# Crystals that contain tungsten compared by volume per atom, longitudinal speed of sound and Debye temperature

The table lists volume per atom, longitudinal speed of sound and Debye temperature for 12 crystals that contain tungsten, all computed with PBEsol in the unnamed code.

```
crystal           volume per atom (Å³)  longitudinal speed of sound (km/s)  elastic Debye temperature (K)
HfTiWSi6 (P2)                   14.215                                6.91                         579.60
Ta2WMoC4 (Amm2)                 10.751                                6.77                         580.93
Nb2W2C3 (I4/mmm)                11.772                                6.73                         557.74
TiWSi2Ge2 (P4mm)                14.381                                6.45                         539.23
TaWMoC2 (R3m)                   11.827                                6.08                         473.09
W2SiGe3 (Amm2)                  14.519                                5.95                         496.61
Ir3WO8 (Immm)                   10.748                                5.95                         419.25
W2P3 (P-6m2)                    15.374                                5.70                         418.65
AlWAsC (P3m1)                   15.814                                5.11                         314.00
TaNbW2 (F-43m)                  16.458                                4.74                         292.13
Nb3AgPtW3 (Pmmm)                16.340                                4.73                         271.69
Cs2WCl6 (Fm-3m)                 28.976                                2.20                         131.27
```

- HfTiWSi6 tops the table in longitudinal speed of sound with 6.91 km/s, while Cs2WCl6 sits at the bottom with 2.20 km/s.
- Crystals with a higher Debye temperature mostly have a higher longitudinal speed of sound too.
- An exception: Ta2WMoC4 has a higher Debye temperature than HfTiWSi6 (580.93 K, 579.60 K), and still its longitudinal speed of sound is lower (6.77 km/s, 6.91 km/s).

Some of these crystals exist only on paper, and calculations of this kind can't show which of them can be made.